### Computed mean nearest-neighbour distance, density and effective electron mass of crystals of two elements

For 6 crystals of two elements, the table reports the mean nearest-neighbour distance, density and effective electron mass. These are calculated values: CP2K 2026.2 was used with PBEsol throughout. The mean atomic mass depends only on the formula and is listed for reference, not as a calculated result.

| crystal | mean nearest-neighbour distance (Å) | density (g/cm³) | electron mass (mₑ) | mean atomic mass (u) |
|---|---|---|---|---|
| AlF3 (R-3c) | 1.82 | 3.192 | 0.647 | 21.0 |
| GaF3 (R-3c) | 1.91 | 4.524 | 0.511 | 31.7 |
| ZnS (wurtzite) | 2.33 | 4.164 | 0.168 | 48.7 |
| BaS2 (I4/mmm) | 2.50 | 3.907 | 0.478 | 67.2 |
| HfO2 (P3_121) | 1.93 | 4.843 | 0.626 | 70.2 |
| KSb (P2_1/c) | 3.22 | 3.477 | 0.381 | 80.4 |

Of all crystals in the table, KSb has the largest mean nearest-neighbour distance (3.22 Å) and AlF3 the smallest (1.82 Å). There is a tendency, with some exceptions, for the mean nearest-neighbour distance to be larger in crystals where the mean atomic mass is higher. Compare HfO2 with ZnS. Although HfO2 has the higher mean atomic mass (70.2 u, against 48.7 u for ZnS), its mean nearest-neighbour distance of 1.93 Å is smaller than the 2.33 Å of ZnS.